The table below gives the mean nearest-neighbour distance, transverse speed of sound and band gap of 6 crystals that contain tin, calculated with r2SCAN+SOC in the unnamed plane-wave code.

| crystal | mean nearest-neighbour distance (Å) | transverse speed of sound (km/s) | band gap (eV) |
|---|---|---|---|
| Cs2SnBr6 (Fm-3m) | 2.910 | 1.21 | 1.726 |
| Cs2SnCl6 (Fm-3m) | 2.734 | 1.37 | 3.176 |
| SnSe (rock salt) | 3.007 | 2.30 | 0.193 |
| SnS (rock salt) | 2.902 | 2.56 | 0.158 |
| Li7Sn2 (Cmmm) | 2.732 | 2.95 | 0.000 |
| Si4Sn (C2/m) | 2.393 | 4.06 | 0.446 |

There is a general tendency for the mean nearest-neighbour distance to be smaller where the transverse speed of sound is higher. For SnSe and Cs2SnBr6 the tendency is reversed. The transverse speed of sound is 2.30 km/s for SnSe and 1.21 km/s for Cs2SnBr6, while the mean nearest-neighbour distance is 3.007 Å and 2.910 Å, so that the mean nearest-neighbour distance of SnSe is larger despite its higher transverse speed of sound. Of the crystals in the table, Si4Sn has the highest transverse speed of sound, at 4.06 km/s, and Cs2SnBr6 has the lowest transverse speed of sound, at 1.21 km/s.